Table of band gap, electron affinity, mean nearest-neighbour distance and ionisation energy for films that contain selenium

The band gap, electron affinity, mean nearest-neighbour distance and ionisation energy below were calculated for 8 films that contain selenium with PBEsol, using VASP 6.6.1.

```
crystal,crystal structure,film,band gap (eV),electron affinity (eV),mean nearest-neighbour distance (Å),ionisation energy (eV)
InCuSe2(110),I-42d,10.2 Å,0.55,4.48,2.4144,5.0
Cd4HgSe4S(11-20),R3m,8.6 Å,1.18,4.47,2.5587,5.7
LiInSe2(010),Pna2_1,12.6 Å,1.83,4.22,2.5218,6.1
Al2Se3(010),Cc,13.4 Å,1.90,4.15,2.3634,6.0
Sn4PbTe4Se(100),I4/mmm,8.8 Å,0.24,4.14,2.9396,4.4
Cd2TeSe(11-20),P3m1,6.7 Å,1.71,3.91,2.6399,5.6
Tl2BiSbSe4(010),C2/m,8.4 Å,1.04,3.60,2.7740,4.6
KHgSe(001),C2/m,14.5 Å,0.81,2.48,2.9257,3.3
```

Sn4PbTe4Se(100) has the largest mean nearest-neighbour distance in the table, 2.9396 Å, and Al2Se3(010) the smallest mean nearest-neighbour distance, 2.3634 Å. In most cases, a crystal with a larger mean nearest-neighbour distance has a lower ionisation energy. Not all crystals follow this. Cd4HgSe4S(11-20) has a larger mean nearest-neighbour distance than InCuSe2(110) (2.5587 Å against 2.4144 Å) but a higher ionisation energy (5.7 eV against 5.0 eV).